For 7 crystals of space group Pmc2_1 that contain phosphorus, the band gaps were calculated with PBE using CP2K, and the results are given below. The column for mean atomic mass follows from the formula of each crystal and does not depend on the calculations.

| crystal | band gap (eV) | mean atomic mass (u) |
|---|---|---|
| GaPO4 | 2.458 | 27.4 |
| B2PN | 1.059 | 16.7 |
| AlBPN | 0.926 | 20.7 |
| Al2PN | 0.586 | 24.7 |
| TaNbP2 | 0.000 | 84.0 |
| In2PN | 0.000 | 68.7 |
| Mn2AsP | 0.000 | 53.9 |

The band gap and the mean atomic mass tend to move in opposite directions: a larger band gap usually goes with a lower mean atomic mass. Compared with AlBPN, GaPO4 has a larger band gap (2.458 eV against 0.926 eV) but a higher mean atomic mass (27.4 u against 20.7 u), which runs against the trend.